Crystals that contain ruthenium compared by Fermi velocity and density of states near the Fermi level

Calculations with AM05+SOC, run in Elk, provide the Fermi velocity and density of states near the Fermi level of the 6 crystals that contain ruthenium in the table below. We use crystal structures that PBE relaxed beforehand. We take the mean atomic mass from the chemical formula. No calculation is needed for it.

| crystal | mean Fermi velocity (×10⁵ m/s) | DOS within 0.2 eV of the Fermi level (states/eV per atom) | mean atomic mass (u) |
|---|---|---|---|
| TiRu (CsCl type) | 7.1 | 0.25 | 74.5 |
| RuSi2 (fluorite) | 5.5 | 0.75 | 52.4 |
| AlRu (CsCl type) | 5.4 | 0.80 | 64.0 |
| TaPtRu2 (Heusler) | 2.5 | 1.37 | 144.5 |
| TaRu (CsCl type) | 3.2 | 1.55 | 141.0 |
| NbRu (CsCl type) | 3.3 | 1.61 | 97.0 |

When we move to crystals whose Fermi velocity is higher, the density of states near the Fermi level mostly becomes lower. NbRu runs against this tendency: its Fermi velocity is higher than that of TaPtRu2 (3.3 ×10⁵ m/s against 2.5 ×10⁵ m/s), yet its density of states near the Fermi level is higher (1.61 states/eV per atom against 1.37 states/eV per atom).